**Table of crystals of space group P6_3/mmc with mean nearest-neighbour distance and formation energy**

The numbers below are calculated, not measured: mean nearest-neighbour distance and formation energy for 8 crystals of space group P6_3/mmc, obtained with SevenNet-0 in SevenNet 0.13.0. The mean atomic mass isn't a calculated result. It follows directly from the chemical formula.

```
crystal  mean nearest-neighbour distance (Å)  formation energy (eV/atom)  mean atomic mass (u)
CaClF                                   2.53                       -3.15                  31.5
LuGaO3                                  2.01                       -2.82                  58.5
TiAlO3                                  1.96                       -2.74                  24.6
GaAuO2                                  2.05                       -1.19                  74.7
InAuPd                                  2.76                       -0.36                 139.4
Nb2Al                                   2.72                       -0.24                  70.9
ZrMn2                                   2.59                       -0.20                  67.0
Ta3Sn                                   2.88                        0.02                 165.4
```

In this set, Ta3Sn has the largest mean nearest-neighbour distance, 2.88 Å, and TiAlO3 the smallest, 1.96 Å. As a rough rule, crystals with a larger mean nearest-neighbour distance here also tend to have a higher mean atomic mass, though not in every case. Compare ZrMn2 with GaAuO2. Although ZrMn2 has the larger mean nearest-neighbour distance, 2.59 Å against 2.05 Å, its mean atomic mass of 67.0 u is lower than that of GaAuO2, 74.7 u.